Selected films with (100) faces and their calculated work function and density of states near the Fermi level

Listed below are 10 films with (100) faces together with their work function and density of states near the Fermi level. These quantities were computed with r2SCAN, and the calculations were run in VASP 6.6.1. The crystal structures used in these calculations had previously been relaxed with PBEsol.

| crystal | crystal structure | film | work function (eV) | DOS within 0.2 eV of the Fermi level (states/eV per atom) |
|---|---|---|---|---|
| PtRu3(100) | Imm2 | 5.4 Å | 4.7 | 1.430 |
| CoPdSi2(100) | P2_1 | 9.2 Å | 4.6 | 0.414 |
| NiCu2(100) | Immm | 5.0 Å | 4.5 | 1.051 |
| InAu2Sb(100) | Pmmn | 8.7 Å | 4.5 | 0.308 |
| TiGa3(100) | I4/mmm | 5.6 Å | 4.4 | 0.752 |
| ScAu2(100) | I4/mmm | 3.5 Å | 4.3 | 0.737 |
| Al4Ni3Pt(100) | Cmmm | 5.8 Å | 4.1 | 0.471 |
| Al3Co2(100) | C2/m | 3.7 Å | 4.0 | 0.520 |
| SrPd2Ge2(100) | I4/mmm | 6.5 Å | 3.7 | 0.469 |
| Zr2Pd(100) | I4/mmm | 6.6 Å | 3.3 | 0.827 |

The density of states near the Fermi level ranges from 0.308 states/eV per atom for InAu2Sb(100) to 1.430 states/eV per atom for PtRu3(100). No evident connection between the work function and the density of states near the Fermi level can be discerned in these data.